# Crystals that contain tantalum: calculated birefringence, longitudinal speed of sound and elastic constant C13

For 7 crystals that contain tantalum, the birefringence, longitudinal speed of sound and elastic constant C13 were calculated with PBE. The program used was VASP. The table below shows the results.

| crystal | structure | birefringence, extraordinary less ordinary index | longitudinal speed of sound (km/s) | C13 (GPa) |
|---|---|---|---|---|
| Na2TaNbO6 | P4/mmm | −0.01 | 7.78 | 71.2 |
| Li2TaPO6 | R-3 | 0.09 | 7.75 | 139.7 |
| NaLiTa2O6 | P4/mmm | 0.00 | 7.23 | 71.4 |
| Li2TaSbO6 | P4/m | 0.01 | 6.91 | 51.4 |
| LaTaSi2O8 | I-4m2 | 0.08 | 6.82 | 120.0 |
| LiTaO3 | R3c | 0.02 | 5.71 | 77.1 |
| LiTa2AgO6 | R3 | −0.02 | 4.86 | 72.5 |

The highest birefringence in the table belongs to Li2TaPO6 (0.09), and the lowest to LiTa2AgO6 (-0.02). When the crystals are compared by elastic constant C13, those with a higher elastic constant C13 mostly also have a higher birefringence. LiTa2AgO6 and Li2TaSbO6 do not follow this tendency. LiTa2AgO6 has the higher elastic constant C13 (72.5 GPa against 51.4 GPa), but its birefringence is lower (-0.02 against 0.01).